The table below holds 16 crystals that contain zinc. Its columns give the volume per atom, formation energy and band gap. The values come from calculations with PBE+D4 in CP2K.

```
crystal,volume per atom (Å³),formation energy (eV/atom),band gap (eV)
CaZn5 (F-43m),17.448,-0.0737,0.000
Zn5HgTe4Se2 (P3m1),27.611,-0.3866,0.000
ZnHg3 (I4/mmm),21.989,0.1001,0.000
ZnHg3 (Cu3Au type),21.951,0.1024,0.000
ZnHg3 (Fm-3m),22.786,0.1056,0.000
Zn2HgSe2S (I-4m2),23.800,-0.5655,0.389
ZnCdTe2 (P3m1),31.782,-0.3750,0.751
ZnIn2Se4 (I-42m),27.010,-0.5725,0.823
Zn8Te4SeS3 (I-4m2),24.302,-0.6127,0.897
Zn3CdSe4 (Amm2),25.660,-0.5876,1.019
Zn2CdSe2S (I-4m2),23.553,-0.7133,1.049
Mg5ZnS6 (Cmmm),17.349,-1.4472,1.270
MgZnSe2 (Cm),24.751,-0.9202,1.709
MgZn2Se2S (I-4m2),22.891,-0.9146,1.804
MgZn2S3 (I-4m2),20.598,-1.1337,2.400
Mg5ZnO6 (Cmmm),9.728,-2.4483,2.504
```

Crystals with a higher formation energy mostly have a smaller band gap. This is a tendency, not a strict rule. An exception appears with MgZn2Se2S and Mg5ZnS6. Of the two, MgZn2Se2S has the higher formation energy: -0.9146 eV/atom versus -1.4472 eV/atom. Its band gap, however, is larger: 1.804 eV versus 1.270 eV. The 5 crystals that contain magnesium have a mean band gap of 1.937 eV. The others have a mean of 0.448 eV.